# Density and elastic constant C13 of crystals that contain tin

Listed below are 15 crystals that contain tin with their density and elastic constant C13, as obtained from HSE06 calculations in the unnamed code.

| crystal | structure | density (g/cm³) | C13 (GPa) |
|---|---|---|---|
| SnO2 | I-42d | 3.579 | 13 |
| Y3Mg2Sn | P-3m1 | 4.520 | 15 |
| ScHfSn | P4/nmm | 8.091 | 46 |
| InNiSn | I4/mmm | 8.394 | 48 |
| MgSn3C4N8 | R-3m | 3.774 | 56 |
| CoSn | P6/mmm | 9.024 | 71 |
| InNiAuSn | P3m1 | 10.375 | 77 |
| RuSn2 | I4/mcm | 9.727 | 86 |
| IrSn | P6/mmm | 13.173 | 93 |
| CdSnO3 | R3c | 7.510 | 116 |
| NiAu2Sn | P4/mmm | 14.198 | 117 |
| ZnSnO3 | R3c | 6.869 | 127 |
| CuPd2Sn | P4/mmm | 10.555 | 131 |
| NiPd2Sn | P4/mmm | 10.879 | 132 |
| NiPt2Sn | P4/mmm | 15.664 | 169 |

Crystals with a higher density tend to have a higher elastic constant C13 as well. Against this tendency, the elastic constant C13 of InNiAuSn (77 GPa) is lower than that of ZnSnO3 (127 GPa), even though the density of InNiAuSn (10.375 g/cm³) is higher than that of ZnSnO3 (6.869 g/cm³). At the upper end of the range of elastic constant C13 lies NiPt2Sn with 169 GPa. At the lower end lies SnO2 with 13 GPa.